Calculated values of electron affinity and minimum direct gap across films that contain tellurium

This table summarises the electron affinity and minimum direct gap of 12 films that contain tellurium. Each value comes from an r2SCAN calculation run in GPAW 26.7.0.

```
crystal,crystal structure,film,electron affinity (eV),minimum direct gap (eV)
ZnHgTeS(11-20),P3m1,6.5 Å,4.0,1.812
ZnCdTe2(100),Pmn2_1,4.5 Å,3.0,2.839
Ge6TeSe5(010),Cm,17.8 Å,4.2,0.817
ZnCdTeSe(11-20),R3m,4.3 Å,3.3,2.483
Cd2TeSe(11-20),P3m1,4.5 Å,3.4,2.565
GaIn3Te2Se2(100),C2,12.2 Å,4.5,0.924
SrTe(001),rock salt,13.4 Å,2.4,2.312
Hg2TeS(11-20),R3m,6.6 Å,4.4,1.058
Ge2BiSbTe5(010),Cm,6.1 Å,3.7,1.049
BeCd4Te3Se2(010),Cm,8.7 Å,3.8,2.005
ZnCdHgTe3(11-20),P3m1,4.5 Å,3.4,2.147
SnPbTe2(110),P4/mmm,12.7 Å,3.5,0.832
```

As a rule, though not in every case, the minimum direct gap is smaller where the electron affinity is larger. Compare ZnHgTeS(11-20) with SnPbTe2(110): the former has the larger electron affinity, at 4.0 eV against 3.5 eV, but its minimum direct gap of 1.812 eV is larger than the 0.832 eV of SnPbTe2(110). The largest electron affinity in the table belongs to GaIn3Te2Se2(100), at 4.5 eV, and the smallest to SrTe(001), at 2.4 eV.